Computed substitution energy, maximum gap near the Fermi level, distance to the site's neighbours and change in volume per atom for gallium-doped crystals

The substitution energy, maximum gap near the Fermi level, distance to the site's neighbours and change in volume per atom of 8 gallium-doped crystals are listed in the table below. All values were calculated at the PBEsol level with VASP 6.6.1.

```
crystal    crystal structure                                                                 defect  substitution energy (eV)  max. gap near the Fermi level (eV)  mean distance to neighbours (Å)  change in volume (%)
C                    diamond                                             Ga-doped, cell of 54 atoms                      8.25                               2.965                            1.790                   3.5
LuNbSi2O8              I-4m2                                             Ga-doped, cell of 36 atoms                      5.88                               2.766                            1.808                   1.9
Al2O3                   C2/m                                             Ga-doped, cell of 30 atoms                      3.02                               4.245                            1.995                   1.2
MgZnSi2O6                 R3                                             Ga-doped, cell of 40 atoms                      1.85                               3.475                            1.988                   1.7
Si2Ge                  P-3m1     Ga-doped, +1% biaxial strain in the (0001) plane, cell of 24 atoms                      0.47                               0.350                            2.410                   0.4
Al2AsP                    Cm  Ga-doped, −3.6% biaxial strain in the (11-20) plane, cell of 36 atoms                      0.34                               0.667                            2.372                  −0.1
AlInAsP                 P3m1                                             Ga-doped, cell of 36 atoms                      0.32                               0.676                            2.455                   0.0
MgZnO2                    C2                                             Ga-doped, cell of 36 atoms                     −0.03                               1.624                            1.892                   0.8
```

A larger distance to the site's neighbours is generally accompanied by a smaller change in volume per atom, although the trend is not strict. This tendency does not hold for Ga-doped Al2O3 and Ga-doped MgZnO2. Although Ga-doped Al2O3 has the larger distance to the site's neighbours of the two (1.995 Å against 1.892 Å), its change in volume per atom, 1.2 %, is larger than that of Ga-doped MgZnO2, 0.8 %. The mean distance to the site's neighbours amounts to 1.921 Å for the 4 crystals that contain oxygen and to 2.257 Å for the others.

Only neutral defects are treated here. Their energies are referenced to the pure elements, with which atoms are exchanged.